The ionisation energy and electron affinity of films that contain platinum

For this comparison I took 8 films that contain platinum and calculated their ionisation energy and electron affinity with r2SCAN, using VASP 6.6.1. The geometries were relaxed beforehand, using PBEsol.

```
crystal            crystal structure    film  ionisation energy (eV)  electron affinity (eV)
PtGeO3(010)                       Cc   5.9 Å                    6.15                   5.488
HfPt2TeSe5(010)                   Cm   7.5 Å                    5.44                   5.329
PdPtTe4(001)                  P2_1/c   6.6 Å                    4.92                   4.660
PtSb2(001)                      Pa-3  12.9 Å                    4.75                   4.568
Ti2Pt2SiGe(11-20)                R3m   4.2 Å                    4.23                   4.163
ZrPtGe(110)             half-Heusler   8.7 Å                    4.00                   3.893
Ba2PtH6(110)                    Cmce   5.4 Å                    3.81                   1.392
Rb4PdPtC4(010)                  C2/m  10.7 Å                    2.13                   0.948
```

The order by ionisation energy and the order by electron affinity are identical for every crystal in the table. If I sort the table by electron affinity, PtGeO3(010) comes out on top at 5.488 eV and Rb4PdPtC4(010) at the bottom at 0.948 eV.